Calculations with PBEsol in VASP 6.6.1 gave the volume per atom, basal-plane Drude plasma energy, c-axis product of resistivity and mean free path and formation energy of 9 crystals of space group P3m1 that contain carbon, which are collected in this table.

| crystal | volume per atom (Å³) | basal-plane Drude plasma energy (eV) | c-axis product of resistivity and mean free path (×10⁻¹⁶ Ω m²) | formation energy (eV/atom) |
|---|---|---|---|---|
| TaNb2WC2 | 13.361 | 4.2 | 13.375 | -0.484 |
| Ta3MoC2 | 13.282 | 4.0 | 15.689 | -0.539 |
| TiWC | 12.313 | 1.6 | 35.927 | -0.516 |
| Zr2HfC2N | 12.297 | 5.7 | 23.727 | -1.341 |
| Hf2NbCN2 | 11.302 | 7.0 | 12.204 | -1.513 |
| Hf2TiC2N | 11.245 | 5.3 | 20.152 | -1.324 |
| TaW2CN2 | 10.391 | 4.7 | 16.099 | -0.578 |
| TaNbVC3 | 10.274 | 5.4 | 9.747 | -0.581 |
| Ti2MoCN2 | 9.646 | 6.1 | 9.273 | -1.214 |

Of the crystals in the table, TaNb2WC2 had the highest formation energy, at -0.484 eV/atom, and Hf2NbCN2 the lowest, at -1.513 eV/atom. Where the formation energy was higher, the basal-plane Drude plasma energy was usually lower. One counterexample was TaNb2WC2, whose formation energy of -0.484 eV/atom was higher than that of Ta3MoC2, at -0.539 eV/atom. Its basal-plane Drude plasma energy, 4.2 eV, was nevertheless higher than the 4.0 eV found for Ta3MoC2. Averaged over the 3 crystals that contain hafnium, the formation energy was -1.393 eV/atom. For the rest it was -0.652 eV/atom.